## Computed outward shift of the neighbours and maximum shift of a host atom across gallium vacancies

The table lists the outward shift of the neighbours and maximum shift of a host atom of 8 gallium vacancies, calculated with PET-MAD-S 1.6 in UPET.

```
crystal      crystal structure                                       defect  mean outward shift of neighbours (Å)  max. shift of a host atom (Å)
AlGa3InSb5                Imm2   Ga vacancy (site 1 of 3), cell of 29 atoms                                  -0.3                           0.35
Ga3Sb2As                  P3m1  Ga vacancy (next to 4 Sb), cell of 23 atoms                                  -0.3                           0.28
GaAlSb2                     Cm   Ga vacancy (site 1 of 3), cell of 35 atoms                                  -0.3                           0.27
AlGa2Sb3                  P3m1   Ga vacancy (site 1 of 2), cell of 23 atoms                                  -0.2                           0.28
YGa2                    P6/mmm                 Ga vacancy, cell of 23 atoms                                  -0.2                           0.22
AlGa3Bi2As2               P3m1   Ga vacancy (site 2 of 3), cell of 31 atoms                                  -0.2                           0.40
Al5Ga2As7                   C2                 Ga vacancy, cell of 27 atoms                                  -0.1                           0.15
Ga2AsN                   P-4m2                 Ga vacancy, cell of 31 atoms                                   0.3                           0.49
```

In this table, maximum shift of a host atom and outward shift of the neighbours show no clear relation.